# Results for crystals of space group C222: lattice parameter c, mean nearest-neighbour distance, lattice parameter b and band gap

Below are lattice parameter c, mean nearest-neighbour distance, lattice parameter b and band gap for 9 crystals of space group C222. All numbers come from our own optB88-vdW calculations in CP2K 2026.2.

```
crystal,c (Å),mean nearest-neighbour distance (Å),b (Å),band gap (eV)
W2MoSi6,6.6341,2.58,8.0519,0.0
Ta2NbGe6,6.8397,2.70,8.7674,0.0
TaNb2Ge6,6.8556,2.71,8.7806,0.0
ZrTi3O8,5.4617,1.95,9.9478,2.2
HfTi3O8,5.4416,1.95,9.8740,2.2
Ti3GeO8,5.3422,1.93,9.6666,2.3
Si2SnO6,5.8759,1.66,9.5010,3.3
TiSi2O6,5.8337,1.65,9.4273,4.1
Si2GeO6,5.6982,1.63,9.0187,4.5
```

ZrTi3O8 has the largest lattice parameter b in the table, at 9.9478 Å, and W2MoSi6 the smallest, at 8.0519 Å. We see a general tendency for a larger lattice parameter c to go with a smaller lattice parameter b. Compare TaNb2Ge6 with W2MoSi6: the lattice parameter c of TaNb2Ge6 is larger (6.8556 Å against 6.6341 Å), and still its lattice parameter b is larger, at 8.7806 Å against 8.0519 Å. The comparison of ZrTi3O8 with Ti3GeO8 yields a further exception. Here ZrTi3O8 shows the larger lattice parameter c, 5.4617 Å against 5.3422 Å for Ti3GeO8, and still its lattice parameter b is larger, namely 9.9478 Å rather than 9.6666 Å.